Calculated values of Debye temperature, density and volume per atom, crystals of three elements

Below are the Debye temperature, density and volume per atom of 13 crystals of three elements. All values come from PBE calculations run in SIESTA 5.4.2.

```
crystal                   elastic Debye temperature (K)  density (g/cm³)  volume per atom (Å³)
Li2ZrN2 (P-3m1)                                   778.0            4.251                10.399
GaAlN2 (P-4m2)                                    713.4            4.593                11.272
Al2PN (P-4m2)                                     638.7            2.699                15.220
KNiF3 (cubic perovskite)                          435.2            3.832                13.415
HfNiGe (half-Heusler)                             393.4           10.213                16.792
LaAl3Ag2 (P6/mmm)                                 351.9            5.945                20.276
K2AlF5 (P4/mmm)                                   348.6            2.491                16.680
NaZnP (P4/nmm)                                    342.4            3.485                18.956
Cd2SnO4 (Imma)                                    328.1            6.509                14.852
InCuO2 (P6_3/mmc)                                 317.6            6.027                14.489
AlInAs2 (R3m)                                     293.9            4.538                26.678
NaInSe2 (R-3m)                                    246.6            4.864                25.243
Mg4TeSe3 (P-43m)                                  231.4            3.272                29.287
```

Across the table, Li2ZrN2 is at the top end of the Debye temperature range with 778.0 K, and Mg4TeSe3 is at the bottom end with 231.4 K. There is an inverse tendency: where the volume per atom is larger, the Debye temperature is usually lower. One exception is HfNiGe compared with InCuO2. Its volume per atom of 16.792 Å³ exceeds the 14.489 Å³ of InCuO2, while its Debye temperature of 393.4 K is higher than the 317.6 K of InCuO2. A mean Debye temperature of 710.0 K is found for the 3 crystals that contain nitrogen. The other crystals average 328.9 K.